We compute the surface energy, density of states near the Fermi level and work function of 10 films with (11-20) faces with PBEsol, using GPAW, and collect the results in the table.

```
crystal         crystal structure   film  surface energy (J/m²)  DOS within 0.2 eV of the Fermi level (states/eV per atom)  work function (eV)
BaTl2(11-20)             P6_3/mmc  5.2 Å                   0.69                                                        1.2                3.31
BaGaAg2(11-20)               R-3m  9.1 Å                   0.76                                                        0.7                3.40
Li3GaIn(11-20)                R3m  4.5 Å                   0.70                                                        0.3                3.49
CaGe2(11-20)               P6_3mc  6.0 Å                   0.86                                                        0.4                3.58
AlWN2(11-20)                 P3m1  7.4 Å                   1.51                                                        0.2                3.68
NbVC2(11-20)                P-6m2  6.1 Å                   3.25                                                        0.7                3.84
Lu2BiP(11-20)                R-3m  8.0 Å                   1.24                                                        0.3                4.01
NbMoN2(11-20)               P-6m2  5.9 Å                   2.05                                                        0.5                4.06
RuRe(11-20)                  R-3m  8.1 Å                   3.31                                                        1.0                4.51
RhRu(11-20)                  R-3m  5.3 Å                   3.08                                                        1.5                4.77
```

The density of states near the Fermi level does not follow the surface energy in any clear way here. BaTl2(11-20) and Li3GaIn(11-20) have nearly the same surface energy (0.69 J/m² and 0.70 J/m²) but clearly different values of the density of states near the Fermi level (1.2 states/eV per atom and 0.3 states/eV per atom). At 1.5 states/eV per atom, the density of states near the Fermi level of RhRu(11-20) exceeds that of every other crystal here, and at 0.2 states/eV per atom, the density of states near the Fermi level of AlWN2(11-20) falls below all the rest.